Surface energy and mean nearest-neighbour distance for films with (110) faces that contain selenium

The table lists the surface energy and mean nearest-neighbour distance of 10 films with (110) faces that contain selenium, calculated with PET-OMAD-S in UPET.

```
crystal	crystal structure	film	surface energy (J/m²)	mean nearest-neighbour distance (Å)
Li3PSe2S2(110)	Fmm2	5.8 Å	0.28	2.2066
CdSe(110)	zinc blende	12.9 Å	0.34	2.5953
Sb4Te3Se3(110)	P-1	7.0 Å	0.22	2.7011
Pb3SeS2(110)	I4/mmm	6.1 Å	0.17	2.7079
YPbPSe(110)	P4/mmm	5.9 Å	0.40	2.7767
SnSe(110)	rock salt	8.4 Å	0.30	2.7815
PbSe(110)	rock salt	13.2 Å	0.37	2.8842
Pb2SeS(110)	P4/mmm	9.0 Å	0.29	2.9110
Pb3TeSe2(110)	P2/m	11.4 Å	0.42	2.9220
LaSe(110)	rock salt	8.5 Å	0.71	2.9673
```

The largest mean nearest-neighbour distance in the table belongs to LaSe(110) (2.9673 Å), the smallest to Li3PSe2S2(110) (2.2066 Å). Crystals with a higher surface energy mostly have a larger mean nearest-neighbour distance as well. An exception appears with YPbPSe(110), whose surface energy of 0.40 J/m² exceeds that of Pb2SeS(110) (0.29 J/m²). Its mean nearest-neighbour distance, 2.7767 Å, is nevertheless smaller than that of Pb2SeS(110), 2.9110 Å.